For 13 crystals that contain hafnium, we calculated the volumes per atom. The calculations used PBE and were carried out in Quantum ESPRESSO 7.5. No calculation was needed for the mean atomic mass. The chemical formula fixes it.

```
crystal            mean atomic mass (u)  volume per atom (Å³)
Hf6CoBi2 (P-62m)                 171.98                21.635
Hf3TiO8 (I-42m)                   59.28                11.114
BaHfBiSb (R3m)                   161.64                33.411
ZrHf2Nb2N5 (R-3m)                 70.41                11.423
ZrHfO4 (P-42_1m)                  55.62                12.955
HfPd2 (I4/mmm)                   130.44                17.178
HfMoP (P-62m)                    101.80                15.788
Hf2TiNbN4 (Cmmm)                  69.22                11.015
Hf2TiNbO8 (P-42m)                 52.15                10.857
HfCoNi (P-4m2)                    98.71                13.658
ZrHfSi2S2 (Imma)                  65.00                16.963
HfTiPb2O6 (Pmm2)                  73.68                14.000
Sr2HfTiO6 (P4mm)                  49.76                13.414
```

Look down the table, and a pattern appears. A larger volume per atom generally goes with a higher mean atomic mass. Sr2HfTiO6 and Hf2TiNbN4 break the pattern. The volume per atom of Sr2HfTiO6, 13.414 Å³, is larger than the 11.015 Å³ of Hf2TiNbN4. Even so, its mean atomic mass is lower: 49.76 u against 69.22 u. ZrHfSi2S2 and HfCoNi likewise do not fit. The volume per atom of ZrHfSi2S2 (16.963 Å³) is larger than that of HfCoNi (13.658 Å³). The mean atomic mass of ZrHfSi2S2 (65.00 u) is nevertheless lower than that of HfCoNi (98.71 u). By volume per atom, HfPd2 and ZrHfSi2S2 are close to twins, at 17.178 Å³ and 16.963 Å³. By mean atomic mass, they are clearly apart, at 130.44 u and 65.00 u. The mean volume per atom comes to 11.098 Å³ for the 3 crystals that contain niobium. It comes to 17.012 Å³ for all the others. Of all the crystals here, BaHfBiSb has the largest volume per atom, at 33.411 Å³. Hf2TiNbO8 has the smallest, at 10.857 Å³.

With PBE, crystals usually come out slightly too large. Their densities are then slightly too low.